This table summarises the lattice parameter a and density of 10 crystals with the fluorite structure. The values are not measured but were calculated with PET-OMAD-S in UPET 0.3.1. It should be kept in mind that the mean atomic mass is determined by the formula, not by the calculations.

\begin{tabular}{lrrr}
\hline
crystal & a (Å) & mean atomic mass (u) & density (g/cm³) \\
\hline
LuH2 & 4.9704 & 59 & 9.6 \\
CoMo2 & 5.6790 & 84 & 9.1 \\
NiCu2 & 5.3971 & 62 & 7.8 \\
SnO2 & 5.0842 & 50 & 7.6 \\
GeO2 & 4.7686 & 35 & 6.4 \\
SnF2 & 5.8010 & 52 & 5.3 \\
SiGe2 & 6.1162 & 58 & 5.0 \\
FeSi2 & 5.3400 & 37 & 4.9 \\
SiO2 & 4.5461 & 20 & 4.2 \\
TiH2 & 4.3745 & 17 & 4.0 \\
\hline
\end{tabular}

As a rule, though with some exceptions, the crystals with a larger lattice parameter a are also those with a higher mean atomic mass. SnF2 departs from this tendency. Its lattice parameter a is larger than that of LuH2 (5.8010 Å against 4.9704 Å), yet its mean atomic mass is lower (52 u against 59 u). At the extremes of the table are SiGe2, whose lattice parameter a of 6.1162 Å is the largest lattice parameter a listed, and TiH2, whose lattice parameter a of 4.3745 Å is the smallest lattice parameter a. In the series SiO2 4.5461 Å, GeO2 4.7686 Å, SnO2 5.0842 Å, a single element is replaced by the next one down its group, and the lattice parameter a rises at each step.